### Density, Poisson's ratio, Debye temperature and bulk modulus across crystals of space group Pm

Below are 7 crystals of space group Pm. For each one, the table gives density, Poisson's ratio, Debye temperature and bulk modulus. The values come from PET-OMAD-S calculations in UPET.

| crystal | density (g/cm³) | Poisson's ratio | elastic Debye temperature (K) | bulk modulus (GPa) |
|---|---|---|---|---|
| PtIrSiGe | 13.440 | 0.32 | 315 | 187.6 |
| Pt8Si5Ge3 | 12.971 | 0.35 | 287 | 175.8 |
| Ga7BN8 | 6.011 | 0.26 | 657 | 195.5 |
| Ge2TeSe | 5.924 | 0.26 | 229 | 42.3 |
| WMoSn2O10 | 5.065 | 0.28 | 226 | 28.4 |
| Ba4ICl7 | 4.308 | 0.34 | 179 | 32.7 |
| GaAl3As4 | 4.088 | 0.28 | 344 | 68.7 |

Crystals with a higher Debye temperature mostly have a higher bulk modulus as well. Compare WMoSn2O10 with Ba4ICl7. WMoSn2O10 has the higher Debye temperature: 226 K against 179 K. Its bulk modulus is lower, though: 28.4 GPa against 32.7 GPa. Ga7BN8 has the highest bulk modulus, at 195.5 GPa. WMoSn2O10 has the lowest, at 28.4 GPa.